Distance to the site's neighbours and maximum gap near the Fermi level for a set of zirconium-doped crystals that contain oxygen

The table lists distance to the site's neighbours and maximum gap near the Fermi level for 11 zirconium-doped crystals that contain oxygen. All values were obtained from PBEsol calculations in the unnamed code.

| crystal | crystal structure | defect | mean distance to neighbours (Å) | max. gap near the Fermi level (eV) |
|---|---|---|---|---|
| LaY3O6 | P3m1 | Zr-doped, cell of 40 atoms | 2.10 | 3.780 |
| Ba2LaTaO6 | R-3 | Zr-doped, cell of 40 atoms | 2.09 | 3.633 |
| YNbO4 | P2/c | Zr-doped, cell of 24 atoms | 2.22 | 3.265 |
| Al3InO6 | R3 | Zr-doped, cell of 40 atoms | 2.08 | 3.157 |
| Ba3V2O8 | R-3m | Zr-doped, cell of 26 atoms | 1.95 | 3.078 |
| TiZnO3 | R3c | Zr-doped, cell of 40 atoms | 2.02 | 2.936 |
| SrTiO3 | I4/mcm | Zr-doped, cell of 40 atoms | 2.58 | 2.565 |
| PbTiO3 | P4mm | Zr-doped, cell of 40 atoms | 2.26 | 2.320 |
| TaNbO5 | P2/m | Zr-doped, cell of 28 atoms | 2.08 | 2.108 |
| K2TaNbO6 | Pm | Zr-doped, cell of 40 atoms | 2.08 | 2.042 |
| TiSnO4 | Cmmm | Zr-doped, cell of 24 atoms | 2.08 | 1.849 |

Distances to the site's neighbours range from 1.95 Å for Zr-doped Ba3V2O8 to 2.58 Å for Zr-doped SrTiO3. In this set, distance to the site's neighbours and maximum gap near the Fermi level appear unrelated.